The Young's modulus, volume per atom, Debye temperature and longitudinal speed of sound shown in the table for 11 crystals that contain zinc are not measured but computed, using MACE-MPA-0+D3(BJ) as implemented in MACE.

```
crystal     structure  Young's modulus (GPa)  volume per atom (Å³)  elastic Debye temperature (K)  longitudinal speed of sound (km/s)
MgZnGe2O6          R3                  205.9                  10.0                         585.75                                 7.1
Mg3ZnSi2O8      P-3m1                  125.0                  10.6                         549.13                                 7.1
MgZn4O5           R3m                  113.0                  12.1                         419.84                                 6.2
Mg3Zn4CdO8       P3m1                   98.6                  12.5                         397.14                                 6.0
ZnAl4As4Se        R3m                   89.8                  22.7                         341.63                                 5.7
Mg2Zn3HgO6         C2                   90.5                  12.8                         340.99                                 5.2
MgZnCdO3       Cmc2_1                   80.0                  13.3                         334.49                                 5.4
Mg2ZnCd5O8         Pm                   64.5                  14.7                         277.48                                 4.9
Zn2TeSe          P3m1                   54.0                  25.6                         218.02                                 3.9
ZnHgS2            R3m                   55.4                  22.6                         217.34                                 3.9
Zn2Cd4SeS5       P3m1                   40.5                  23.8                         204.85                                 4.0
```

A general trend links the two properties, in that a higher Young's modulus usually comes with a smaller volume per atom. Compare ZnAl4As4Se with Mg2ZnCd5O8: ZnAl4As4Se has the higher Young's modulus, 89.8 GPa against 64.5 GPa, while its volume per atom of 22.7 Å³ is larger than the 14.7 Å³ of Mg2ZnCd5O8.

Zn2TeSe stands out with a volume per atom of 25.6 Å³, the largest in the table, while the volume per atom of MgZnGe2O6, at 10.0 Å³, is the smallest. Among the crystals in the table, 7 contain oxygen. Their mean volume per atom is 12.3 Å³, whereas the mean for the others is 23.7 Å³. ZnAl4As4Se and Mg2Zn3HgO6 have nearly the same Young's modulus, 89.8 GPa and 90.5 GPa, yet their volume per atom differs clearly, at 22.7 Å³ and 12.8 Å³ respectively.

A calculation of this sort does not establish that a crystal can be made, and some of the crystals considered here exist only on paper.